For 19 crystals that contain silver, we calculated the band gap on the k-point mesh and maximum atomic spin moment with r2SCAN, using VASP, and the results are collected in the table below. All structures had previously been relaxed with PBE+U, a different method from the one used for the properties. Gaps under 0.1 eV are given as zero. Unlike the other columns, the mean atomic mass comes from the formula rather than from the calculations.

| crystal | gap on the k-point mesh (eV) | mean atomic mass (u) | max. spin moment of an atom (μB) |
|---|---|---|---|
| NiCuAgO2 (Pnma) | 0.00 | 52.4 | 0.94 |
| KVAgO3 (Cmcm) | 0.97 | 41.0 | 1.04 |
| TiNiAgO4 (Imma) | 0.00 | 39.8 | 1.41 |
| Ni2AgF7 (C2/c) | 0.00 | 35.8 | 1.62 |
| Ni3Ag5Sb2O10 (P-1) | 0.00 | 55.9 | 1.65 |
| Li3Co3AgO6 (P1) | 0.45 | 30.9 | 1.73 |
| V2Cu3AgF12 (Cmmm) | 0.00 | 34.9 | 1.84 |
| Na3CoAg3O4 (P6_3mc) | 0.00 | 46.9 | 2.60 |
| Cr2NiAg3O6 (C2/m) | 0.00 | 48.5 | 2.82 |
| NaMnAgF6 (P4_2nm) | 1.20 | 33.3 | 2.94 |
| MnCo3Ag3O8 (R-3m) | 1.07 | 45.6 | 2.94 |
| V3MnAg2O10 (Pm) | 0.00 | 36.5 | 3.50 |
| Mn2InAgO6 (C2/c) | 0.40 | 42.9 | 3.62 |
| CrAgSbO4 (Imma) | 0.14 | 49.4 | 3.63 |
| FeAgSbO4 (P4_322) | 0.00 | 49.9 | 3.66 |
| MnAg3I6O18 (P-1) | 0.90 | 51.0 | 3.79 |
| Mn2FeAg3O6 (P-3m1) | 0.00 | 48.8 | 4.15 |
| Mn2AgBiO4 (P4/nmm) | 0.00 | 61.3 | 4.37 |
| MnAg2C2O6 (P2_1/c) | 1.73 | 35.5 | 4.57 |

Sorting the crystals by maximum atomic spin moment brings no visible order to their band gap on the k-point mesh. The values of the maximum atomic spin moment span from 0.94 μB, found for NiCuAgO2, to 4.57 μB, found for MnAg2C2O6. Averaged over the 8 crystals that contain manganese, the maximum atomic spin moment is 3.74 μB, compared with 2.09 μB for the remaining ones.